Table of films with (11-20) faces with ionisation energy, electron affinity and minimum direct gap

We tabulate the ionisation energy, electron affinity and minimum direct gap for 16 films with (11-20) faces. Every entry was calculated. The method is PBEsol, and the program is GPAW 26.7.0.

\begin{tabular}{lrrrrr}
\hline
crystal & crystal structure & film & ionisation energy (eV) & electron affinity (eV) & minimum direct gap (eV) \\
\hline
VInC2(11-20) & R3m & 6.8 Å & 4.1 & 3.906 & 0.401 \\
In2SbP(11-20) & R3m & 6.6 Å & 4.9 & 4.614 & 0.529 \\
Ca2BrN(11-20) & R-3m & 5.5 Å & 2.9 & 2.334 & 0.693 \\
AlInSe3(11-20) & R3c & 6.6 Å & 5.7 & 4.924 & 0.740 \\
CaZn2Sb2(11-20) & P-3m1 & 8.8 Å & 4.0 & 3.295 & 0.796 \\
Rb4PdPtC4(11-20) & P-3m1 & 5.3 Å & 1.4 & 0.585 & 0.853 \\
Y2SeC(11-20) & – & 7 Å, Se at the surface & 3.4 & 2.629 & 0.869 \\
SiGe3(11-20) & R3m & 9.9 Å, H-capped & 4.4 & 3.524 & 0.945 \\
SnPbSeS(11-20) & R3m & 8.4 Å & 4.5 & 3.620 & 0.991 \\
In3AsP2(11-20) & P3m1 & 8.4 Å & 5.1 & 4.006 & 1.121 \\
AlAgO2(11-20) & R-3m & 8.6 Å & 5.2 & 3.713 & 1.460 \\
Ga3AsP2(11-20) & P3m1 & 7.8 Å & 5.2 & 4.088 & 1.487 \\
GeSn(11-20) & P3m1 & 4.3 Å, H-capped & 4.9 & 3.429 & 1.828 \\
CdHgS2(11-20) & P3m1 & 4.2 Å & 5.9 & 4.013 & 1.882 \\
GaCuS2(11-20) & P3m1 & 3.7 Å & 5.5 & 3.652 & 1.898 \\
Al2O3(11-20) & R3m & 6.0 Å & 6.7 & 2.695 & 4.053 \\
\hline
\end{tabular}

Crystals with a larger minimum direct gap mostly have a higher ionisation energy as well. This is a tendency, not a strict rule. GeSn(11-20) and AlInSe3(11-20) go against this tendency. GeSn(11-20) has the larger minimum direct gap, 1.828 eV against 0.740 eV. Yet its ionisation energy is lower, 4.9 eV against 5.7 eV. The largest minimum direct gap belongs to Al2O3(11-20), with 4.053 eV. The smallest belongs to VInC2(11-20), with 0.401 eV.